Calculated Poisson's ratio, elastic constant C33 and linear thermal expansion coefficient at 300 K for a set of crystals that contain bismuth

For 12 crystals that contain bismuth, the Poisson's ratio, elastic constant C33 and linear thermal expansion coefficient at 300 K given here were obtained from calculations with PET-OMAD-S, performed in UPET.

```
crystal	structure	Poisson's ratio	C33 (GPa)	linear thermal expansion at 300 K (×10⁻⁶/K)
K3Bi	P6_3/mmc	0.25	23	35.64
TlBiS2	R-3m	0.28	58	24.32
CsBiSe2	R-3m	0.29	55	24.31
Ca2Bi	I4/mmm	0.20	86	18.65
CaMg2Bi2	P-3m1	0.22	62	18.40
LuBi2BrO4	P4/mmm	0.26	99	17.73
Sr2Bi	I4/mmm	0.19	71	16.04
CoBi	NiAs type	0.29	178	12.82
RhBi	NiAs type	0.35	209	11.77
BiPO4	I4_1/a	0.38	187	11.21
TaSiBi	P4/nmm	0.25	156	8.99
In4BiP3	I-42m	0.30	74	4.41
```

The elastic constant C33 and the linear thermal expansion coefficient at 300 K vary largely in opposite directions: a higher elastic constant C33 usually coincides with a smaller linear thermal expansion coefficient at 300 K. CoBi and In4BiP3 do not follow the tendency. The elastic constant C33 is 178 GPa for CoBi and 74 GPa for In4BiP3, so higher for CoBi, while the linear thermal expansion coefficient at 300 K of CoBi (12.82 ×10⁻⁶/K) is larger than that of In4BiP3 (4.41 ×10⁻⁶/K). The linear thermal expansion coefficient at 300 K ranges from 4.41 ×10⁻⁶/K for In4BiP3 to 35.64 ×10⁻⁶/K for K3Bi.